Band gaps in crystals that contain gallium, calculated values

Values of band gaps for 10 crystals that contain gallium. They were calculated in VASP with MS2. Before these calculations, all structures had been relaxed with LDA. Mean atomic mass comes from the formula alone, not from the calculations.

```
crystal       structure  band gap (eV)  mean atomic mass (u)
GaInP2             P3m1          1.320                 61.62
Ga5As3P2          I-4m2          1.546                 63.53
GaInNi4           P-6m2          0.000                 69.89
Ga5Sb2As3         I-4m2          0.410                 81.69
GaInAs2            P3m1          0.170                 83.60
Ga2HgAs2           Cmmm          0.000                 97.98
AlGa3In2Sb6          Pm          0.344                 99.70
GaInSb2            P3m1          0.000                107.02
Ga3In2Bi2As3        R3m          0.000                108.15
GaInPt4           P-6m2          0.000                160.81
```

A larger band gap mostly goes with a lower mean atomic mass in this table. An example that breaks the trend is AlGa3In2Sb6, whose band gap of 0.344 eV is larger than the 0.000 eV of GaInNi4, but whose mean atomic mass of 99.70 u is higher than the 69.89 u of GaInNi4. Down one group: GaInP2 1.320 eV, GaInAs2 0.170 eV, GaInSb2 0.000 eV. The band gap falls at each step.